Here is what I got for 9 crystals of space group P2/m that contain nitrogen. The table lists their lattice parameter b, lattice parameter c and band gap, all calculated with LDA in Quantum ESPRESSO.

| crystal | b (Å) | c (Å) | band gap (eV) |
|---|---|---|---|
| HfNb2VN4 | 3.0563 | 5.323 | 0.000 |
| HfTaNb2N4 | 3.1074 | 5.361 | 0.000 |
| Sc2AlInN4 | 3.1290 | 5.421 | 1.311 |
| YAlIn2N4 | 3.2588 | 5.555 | 0.480 |
| YScGaInN4 | 3.2481 | 5.638 | 1.474 |
| YScIn2N4 | 3.3044 | 5.720 | 1.820 |
| SrCaBrN | 3.7330 | 7.322 | 1.808 |
| TiNbN2 | 3.0049 | 7.380 | 0.000 |
| TaNbN2 | 3.0758 | 7.531 | 0.000 |

For these entries the band gap and the lattice parameter c look unrelated, at least without a clear trend one way or the other. Of all the entries, TaNbN2 comes out with the largest lattice parameter c (7.531 Å), while the smallest lattice parameter c belongs to HfNb2VN4 (5.323 Å). With a band gap of 1.820 eV for YScIn2N4 and 1.808 eV for SrCaBrN, the two are close, yet the lattice parameter c comes out at 5.720 Å and 7.322 Å. The mean lattice parameter c is 5.583 Å among the 4 crystals that contain indium, against 6.583 Å among those that don't. Measured band gaps are usually larger than those from LDA.